Computed volume per atom and formation energy for crystals that contain hafnium

The table lists the volume per atom and formation energy of 12 crystals that contain hafnium, calculated with PBE in SIESTA. The mean atomic mass is not a calculated result but follows directly from the chemical formula.

| crystal | volume per atom (Å³) | formation energy (eV/atom) | mean atomic mass (u) |
|---|---|---|---|
| HfHgSbN (P3m1) | 25.691 | 0.06 | 128.71 |
| HfTaV4 (R-3m) | 15.839 | -0.03 | 93.87 |
| HfSi2SnSe8 (Pmmm) | 25.168 | -0.35 | 82.09 |
| Hf6FeSb2 (P-62m) | 20.815 | -0.41 | 152.26 |
| HfTaSi4 (Pmma) | 15.785 | -0.41 | 78.63 |
| HfTiBC (Pmc2_1) | 11.261 | -0.65 | 62.29 |
| HfNb5N6 (P-6m2) | 10.966 | -1.41 | 60.59 |
| Zr3HfS8 (Pmm2) | 20.825 | -1.44 | 59.05 |
| HfTiPb2O6 (Pmm2) | 13.884 | -2.56 | 73.68 |
| Hf2NbGeO8 (C2/m) | 10.791 | -2.59 | 54.21 |
| BaHf2SnO6 (P4/mmm) | 14.579 | -2.97 | 70.90 |
| Y4Hf2TiSnO14 (C2/m) | 12.970 | -3.28 | 50.14 |

At the top of the volume per atom scale stands HfHgSbN with 25.691 Å³, at the bottom Hf2NbGeO8 with 10.791 Å³. Crystals with a higher mean atomic mass tend to have a larger volume per atom as well. Compared with Zr3HfS8, HfTiPb2O6 has a higher mean atomic mass (73.68 u against 59.05 u) but a smaller volume per atom (13.884 Å³ against 20.825 Å³), contrary to the trend. The 4 crystals that contain oxygen have a mean volume per atom of 13.056 Å³, the others one of 18.294 Å³.